The table below lists the calculated mean nearest-neighbour distance, minimum direct gap, ionisation energy and electron affinity of 17 films that contain strontium. All values were obtained with PBE in the unnamed code.

| crystal | crystal structure | film | mean nearest-neighbour distance (Å) | minimum direct gap (eV) | ionisation energy (eV) | electron affinity (eV) |
|---|---|---|---|---|---|---|
| SrMoO4(001) | I4_1/a | 6.1 Å | 1.9029 | 3.8 | 7.084 | 3.3 |
| SrPbCl4(11-20) | R-3m | 10.0 Å | 2.8448 | 4.2 | 6.848 | 2.7 |
| SrClF(100) | P4/nmm | 10.4 Å | 2.6344 | 5.2 | 6.592 | 1.4 |
| Sr3Hg2PbCl12(11-20) | – | 8 Å, Hg at the surface | 2.6904 | 2.3 | 6.418 | 4.1 |
| Sr3Ge2PbCl12(11-20) | – | 8 Å, Ge at the surface | 2.8599 | 3.3 | 6.397 | 3.1 |
| SrTiO3(100) | I4/mcm | 11.1 Å | 1.9994 | 2.6 | 6.168 | 3.6 |
| SrF2(311) | fluorite | 5.3 Å | 2.3147 | 4.7 | 6.166 | 1.4 |
| Sr3Ca2PbCl12(11-20) | – | 8 Å, Ca at the surface | 2.8988 | 4.0 | 6.122 | 2.1 |
| SrCaTi2O6(100) | I-42m | 8.2 Å | 1.9965 | 2.4 | 6.073 | 3.6 |
| Sr2ZrTiO6(100) | I4/m | 11.4 Å | 2.0572 | 3.0 | 6.027 | 3.1 |
| Sr2ZrSnO6(100) | P4/mbm | 11.6 Å | 2.1341 | 2.3 | 5.941 | 3.7 |
| SrZrTiPbO6(100) | I-4 | 8.6 Å | 2.0613 | 2.5 | 5.806 | 3.3 |
| SrMgO2(001) | Pnma | 17.1 Å | 2.1211 | 2.9 | 5.546 | 2.8 |
| BaSr2PbO4(11-20) | – | 8 Å, Pb at the surface | 2.3262 | 2.9 | 3.973 | 1.4 |
| BaSr2MgO4(11-20) | – | 8 Å, Mg at the surface | 2.1918 | 1.7 | 3.786 | 2.1 |
| Sr4As2O(100) | I4/mmm | 4.9 Å | 2.7468 | 0.7 | 2.731 | 2.0 |
| BaSrO2(11-20) | R-3m | 5.7 Å | 2.5504 | 0.9 | 2.624 | 1.7 |

Of all the entries, SrMoO4(001) shows the highest ionisation energy and BaSrO2(11-20) the lowest: 7.084 eV against 2.624 eV. Crystals with a higher ionisation energy tend, on the whole, to have a larger minimum direct gap as well. The trend fails for Sr3Hg2PbCl12(11-20) against Sr2ZrTiO6(100): Sr3Hg2PbCl12(11-20) leads in ionisation energy (6.418 eV against 6.027 eV), but its minimum direct gap is smaller (2.3 eV against 3.0 eV). Similar ionisation energies of 6.168 eV and 6.166 eV conceal a clear difference in minimum direct gap between SrTiO3(100) and SrF2(311): 2.6 eV compared with 4.7 eV.